Current results on lattice parameter a and density for crystals with the hcp structure

This report covers 7 crystals with the hcp structure. For each of them I calculated the lattice parameter a and density with PBEsol+SOC in VASP, and the table gives the values.

| crystal | a (Å) | density (g/cm³) |
|---|---|---|
| Ir | 2.723 | 22.50 |
| Pt | 2.735 | 21.38 |
| Ta | 2.871 | 16.60 |
| Ru | 2.693 | 12.60 |
| Zr | 3.183 | 6.74 |
| Ti | 2.899 | 4.76 |
| Sc | 3.277 | 3.16 |

- The lattice parameter a ranges from 2.693 Å for Ru to 3.277 Å for Sc.
- As far as I can see, the lattice parameter a tends to run against the density: where the density is higher, the lattice parameter a is usually smaller.
- The trend does not hold for Pt and Ru. Although the density of Pt is higher (21.38 g/cm³ compared with 12.60 g/cm³), its lattice parameter a of 2.735 Å is larger than the 2.693 Å of Ru.